This table gives 7 point defects in crystals that contain nitrogen and their gap between filled and empty levels and maximum atomic spin moment. All values come from HSE06@PBE calculations run in GPAW. The calculations used structures relaxed beforehand with rev-vdW-DF2.

| crystal | crystal structure | defect | gap between filled and empty levels (eV) | max. spin moment of an atom (μB) |
|---|---|---|---|---|
| AlBN2 | Cm | C-doped, cell of 32 atoms | 1.93 | 0.213 |
| SnH4N2F2 | C2/m | Sn vacancy, cell of 35 atoms | 1.92 | 0.314 |
| InB5N6 | Cm | 5.56% C | 1.42 | 0.197 |
| BSbN2 | P-3m1 | C-doped, cell of 32 atoms | 1.42 | 0.178 |
| BN | P-6m2 | Sn-doped, cell of 36 atoms | 1.25 | 0.233 |
| AlB3N4 | Pm | N vacancy (site 1 of 4), cell of 31 atoms | 1.11 | 0.053 |
| ReNCl4 | I4 | Re vacancy, cell of 23 atoms | 1.07 | 0.247 |

C-doped AlBN2 has the largest gap between filled and empty levels in the table (1.93 eV). The smallest belongs to the Re vacancy in ReNCl4 (1.07 eV). Knowing the gap between filled and empty levels of a crystal in this table says little about its maximum atomic spin moment.